**Computed density and volume per atom of crystals of space group I-42m**

The table lists the density and volume per atom of 13 crystals of space group I-42m, calculated with PET-OMat-S+D3(BJ) in UPET 0.3.1.

```
crystal	density (g/cm³)	volume per atom (Å³)
Na3VO4	2.56	14.91
Al4Sb2AsP	3.78	25.08
Ga3AlAs4	4.86	22.91
MgZn3O4	4.89	12.07
Ga4Sb2AsP	5.21	25.06
Ga2CdGeAs4	5.37	24.12
B4Sb2AsP	5.43	15.00
YAlIn2N4	5.67	14.69
Cu2ZnSnSe4	5.69	22.86
Ga2CdPbAs4	6.01	26.22
HfTi3O8	6.11	10.19
Cu2HgSiTe4	6.55	27.43
Hf3TiO8	9.07	10.85
```

No consistent trend links the volume per atom to the density across these crystals. The relation used here is density = 1.6605 × (mean atomic mass in u) / (volume per atom in Å³), with the density in g/cm³. Across the table, Hf3TiO8 is at the top end of the density range with 9.07 g/cm³, and Na3VO4 is at the bottom end with 2.56 g/cm³.